# Volume per atom and minimum direct gap for a set of crystals of space group P3m1

This table gives the volume per atom and minimum direct gap of 16 crystals of space group P3m1. The figures were calculated, using MS2 within GPAW. Bear in mind that the mean atomic mass is a property of the formula alone and not an output of the calculations.

\begin{tabular}{lrrr}
\hline
crystal & mean atomic mass (u) & volume per atom (Å³) & minimum direct gap (eV) \\
\hline
In2AsP & 83.9 & 26.845 & 0.5 \\
CdHgS2 & 94.3 & 25.767 & 0.5 \\
In3AsP2 & 80.2 & 26.473 & 0.6 \\
Cd3Te2Se & 111.9 & 32.270 & 0.6 \\
SiGe5 & 65.2 & 22.328 & 0.8 \\
BaAlGeH & 59.5 & 21.344 & 1.3 \\
SrAlGeH & 47.1 & 19.375 & 1.4 \\
AlGeP & 43.5 & 21.370 & 1.5 \\
SrGaSiH & 46.6 & 18.828 & 1.5 \\
AlGa2AsP2 & 50.5 & 21.384 & 1.8 \\
Si5Ge & 35.5 & 20.506 & 2.0 \\
Al2GaAsP2 & 43.4 & 21.312 & 2.1 \\
Al2AsP & 40.0 & 21.706 & 2.5 \\
GaBN2 & 27.1 & 8.801 & 3.1 \\
MgBeSe2 & 47.8 & 21.488 & 3.4 \\
ScAlN2 & 25.0 & 12.382 & 3.5 \\
\hline
\end{tabular}

The mean atomic mass and the minimum direct gap tend to move in opposite directions: a higher mean atomic mass mostly goes with a smaller minimum direct gap. One case running against this is MgBeSe2, whose mean atomic mass (47.8 u) exceeds that of Si5Ge (35.5 u) while its minimum direct gap (3.4 eV) is larger than that of Si5Ge (2.0 eV). Compare SrAlGeH and MgBeSe2: their mean atomic masses are almost equal, at 47.1 u and 47.8 u, whereas their minimum direct gaps differ markedly, at 1.4 eV and 3.4 eV.